**Crystals that contain gold: bulk modulus, Young's modulus and minimum optical phonon frequency**

For 19 crystals that contain gold, the table gives the bulk modulus, Young's modulus and minimum optical phonon frequency obtained from PBEsol calculations in the unnamed plane-wave code. The column of mean atomic mass needs no calculation, since it follows from the formula.

```
crystal	bulk modulus (GPa)	mean atomic mass (u)	Young's modulus (GPa)	min. optical phonon at Γ (cm⁻¹)
AgAu2Pt3 (Amm2)	216.37	181	165.4	41.90
LiAu5 (F-43m)	121.17	165	91.4	-32.41
VAu2 (Immm)	171.30	148	134.0	117.26
NiAu2Sn (P4/mmm)	148.92	143	68.9	23.58
In2Au (CdI2 type)	53.49	142	39.1	65.86
Au2HgSiTe4 (I-42m)	54.79	142	43.0	16.48
AgAuSn (R3m)	89.38	141	53.6	60.03
LiAu2 (CdI2 type)	109.10	134	78.9	36.41
AuSnAs (C2)	52.71	130	60.6	40.05
Ag3Au (Cu3Au type)	133.15	130	98.2	103.93
NiAuSn4 (P4/mmm)	85.31	122	37.0	59.75
YGaAu (P6_3/mmc)	98.40	119	134.0	33.17
Cu2AuSn (Amm2)	120.03	111	66.2	39.26
Cu3Au (Cu3Au type)	170.89	97	151.7	124.89
Fe3Au (Cu3Au type)	202.81	91	211.5	138.53
ZnAu2O4 (I4_1/amd)	79.38	75	71.2	53.47
Zn6Ni5Au (Pmmm)	167.42	74	172.3	86.29
GaAuSnS4 (I-4)	36.35	73	40.9	25.66
AlGa2Au3O6 (C2/m)	180.36	71	172.0	99.99
```

The Young's modulus ranges from 37.0 GPa for NiAuSn4 to 211.5 GPa for Fe3Au. In general, a higher bulk modulus goes with a higher Young's modulus in this table. Compare NiAu2Sn and YGaAu. Although the bulk modulus of NiAu2Sn is higher (148.92 GPa against 98.40 GPa), its Young's modulus (68.9 GPa) is lower than the 134.0 GPa of YGaAu. On average, the Young's modulus is 54.5 GPa for the 6 crystals that contain tin and 120.2 GPa for the rest.

Where the table lists a negative phonon frequency, this should be read as an imaginary frequency. It follows that the structure is not stable in this particular form.